Crystals that contain tin, with calculated longitudinal speed of sound and transverse speed of sound

UPET was used to calculate the longitudinal speed of sound and transverse speed of sound of 17 crystals that contain tin with PET-OMAD-S, and the results were entered in the table.

\begin{tabular}{lrr}
\hline
crystal & longitudinal speed of sound (km/s) & transverse speed of sound (km/s) \\
\hline
Si5Sn3 (Pm) & 5.0 & 2.8 \\
WSnTe2Se2 (P-1) & 2.6 & 1.5 \\
SiGe4Sn (C2) & 4.1 & 2.4 \\
Mg3Sn (Cu3Au type) & 4.8 & 2.7 \\
Si8SnC3 (Cm) & 8.2 & 4.8 \\
PdPtSn8 (C222) & 3.2 & 1.5 \\
Si2Ge4SnPb (Cm) & 4.1 & 2.3 \\
SiGe4Sn3 (P-43m) & 4.1 & 2.2 \\
SnPbSe2 (P4/mmm) & 3.2 & 1.7 \\
Sn5Pb5Te4S6 (Cm) & 3.0 & 1.6 \\
SiSn2Pb (R3m) & 3.3 & 1.7 \\
SnSiO4 (I4\_1md) & 7.7 & 4.1 \\
CdSn5S6 (C2/m) & 4.0 & 2.0 \\
Sc2SnTe4 (I-4m2) & 3.8 & 2.2 \\
Sn4TeSeS6 (R3m) & 3.7 & 2.2 \\
Si3Sn7 (Imm2) & 3.6 & 1.6 \\
HfSnSe4 (I-4) & 2.0 & 1.1 \\
\hline
\end{tabular}

The transverse speed of sound ranged from 1.1 km/s for HfSnSe4 to 4.8 km/s for Si8SnC3. The table showed a tendency for crystals of higher longitudinal speed of sound to have a higher transverse speed of sound. Not every crystal followed this tendency. CdSn5S6, with a longitudinal speed of sound of 4.0 km/s, had a higher longitudinal speed of sound than Sn4TeSeS6 (3.7 km/s), yet its transverse speed of sound of 2.0 km/s was lower than the 2.2 km/s of Sn4TeSeS6. Si3Sn7 and SnPbSe2 likewise did not follow the tendency: with 3.6 km/s against 3.2 km/s, Si3Sn7 had the higher longitudinal speed of sound, while its transverse speed of sound was lower, at 1.6 km/s against 1.7 km/s for SnPbSe2. The 8 crystals that contain silicon had a mean transverse speed of sound of 2.7 km/s, the others a mean of 1.8 km/s.